### Band gap and formation energy of crystals of space group P6_3mc

Below are band gap and formation energy of 9 crystals of space group P6_3mc. All values were calculated with PBEsol in SIESTA.

| crystal | band gap (eV) | formation energy (eV/atom) |
|---|---|---|
| MgZn4O5 | 1.2 | −1.87 |
| Li6ZnS4 | 2.9 | −1.26 |
| YAuGe | 0.0 | −0.90 |
| LaAuGe | 0.0 | −0.88 |
| YAuSn | 0.0 | −0.88 |
| LaAuSi | 0.0 | −0.85 |
| ScAuGe | 0.0 | −0.78 |
| LiCuSb | 0.0 | −0.22 |
| VSbC2 | 0.0 | 0.88 |

The band gap and the formation energy tend to move in opposite directions: a larger band gap mostly comes with a lower formation energy. Li6ZnS4 does not fit this trend. Its band gap is larger than that of MgZn4O5 (2.9 eV against 1.2 eV), yet its formation energy is higher (−1.26 eV/atom against −1.87 eV/atom). Of all crystals here, VSbC2 has the highest formation energy and MgZn4O5 the lowest.